**Calculated maximum zone-centre phonon frequency without LO shift, formation energy and volume per atom for crystals that contain vanadium**

We calculated the maximum zone-centre phonon frequency without LO shift, formation energy and volume per atom for 13 crystals that contain vanadium, using MACE-MPA-0 in MACE, and collected the results in the table that follows. The mean atomic mass isn't a result of the calculations. It follows directly from the formula.

| crystal | max. phonon at Γ, no LO shift (cm⁻¹) | formation energy (eV/atom) | volume per atom (Å³) | mean atomic mass (u) |
|---|---|---|---|---|
| VRuN2 (P-6) | 447.46 | −0.223 | 9.774 | 45 |
| Ti3VSi4 (Pmmm) | 379.13 | −0.468 | 14.050 | 38 |
| VPt2 (Immm) | 215.84 | −0.538 | 14.696 | 147 |
| YZr2V (P3m1) | 167.23 | 0.277 | 22.694 | 81 |
| VFeSi2 (P2_1) | 435.64 | −0.426 | 11.983 | 41 |
| TaVC2 (P2/m) | 723.09 | −0.536 | 10.206 | 64 |
| ZrVMoN3 (I4mm) | 592.97 | −0.993 | 10.770 | 47 |
| V3Zn8Pt (P4/mmm) | 250.15 | −0.095 | 14.291 | 73 |
| VSnS4 (Cmmm) | 337.72 | −0.417 | 20.701 | 50 |
| V2MnCoAs2 (R3m) | 261.37 | −0.310 | 14.409 | 61 |
| VCoGe (P6_3/mmc) | 228.30 | −0.296 | 12.371 | 61 |
| ScVGe4 (F222) | 297.60 | −0.274 | 16.234 | 64 |
| V3WSi8 (Immm) | 377.68 | −0.412 | 12.953 | 47 |

Looking across the table, a larger volume per atom tends to come with a lower maximum zone-centre phonon frequency without LO shift. The tendency does not hold for every pair. VSnS4 has the larger volume per atom (20.701 Å³ against 12.371 Å³ for VCoGe), yet its maximum zone-centre phonon frequency without LO shift of 337.72 cm⁻¹ is higher than that of VCoGe, at 228.30 cm⁻¹.